**Computed effective electron mass and minimum direct gap across crystals that contain indium**

For this exercise we computed the effective electron mass and minimum direct gap of 17 crystals that contain indium with WC, using SIESTA 5.4.2, and collected the results in the following table. All calculations start from structures that were relaxed with r2SCAN in a previous step. Keep in mind that the mean atomic mass needs no calculation at all: the formula alone determines it.

| crystal | structure | electron mass (mₑ) | minimum direct gap (eV) | mean atomic mass (u) |
|---|---|---|---|---|
| Na3InF6 | Fm-3m | 0.574 | 4.9 | 29.8 |
| Al2Ga2InN5 | R3m | 0.187 | 1.1 | 37.8 |
| AlInO3 | R3c | 0.286 | 2.4 | 38.0 |
| Al2Ga3InN6 | Cm | 0.201 | 1.7 | 38.5 |
| YSc2InN4 | Pmm2 | 0.253 | 0.7 | 43.7 |
| LuScAlInO6 | R3 | 0.414 | 3.6 | 45.8 |
| Y2GaInO6 | R3 | 0.335 | 2.9 | 45.8 |
| ScInN2 | C2/m | 0.430 | 1.4 | 46.9 |
| ScInN2 | P3m1 | 0.196 | 1.0 | 46.9 |
| YScInN3 | C2/m | 0.392 | 1.4 | 48.5 |
| Al2GaIn2P5 | R3m | 0.133 | 1.1 | 50.8 |
| Y2AlIn3N6 | Cm | 0.088 | 0.5 | 52.8 |
| AlIn4P5 | I-4m2 | 0.085 | 1.0 | 64.1 |
| ZnIn4P4S | R3m | 0.063 | 0.6 | 68.1 |
| Al2Ga3InAs6 | Cm | 0.052 | 0.5 | 69.0 |
| AlGaInAs3 | Imm2 | 0.039 | 0.5 | 72.7 |
| Al2In4As5P | P3m1 | 0.033 | 0.3 | 76.6 |

As for the effective electron mass, the two ends of the range are marked by Na3InF6 with 0.574 mₑ and by Al2In4As5P with 0.033 mₑ. If you plot the effective electron mass against the minimum direct gap, most points follow a rising trend, so a larger minimum direct gap usually means a larger effective electron mass. You can see an exception in Al2GaIn2P5 and YSc2InN4: Al2GaIn2P5 has the larger minimum direct gap of the two, 1.1 eV compared with 0.7 eV, and still its effective electron mass (0.133 mₑ) is smaller than that of YSc2InN4 (0.253 mₑ).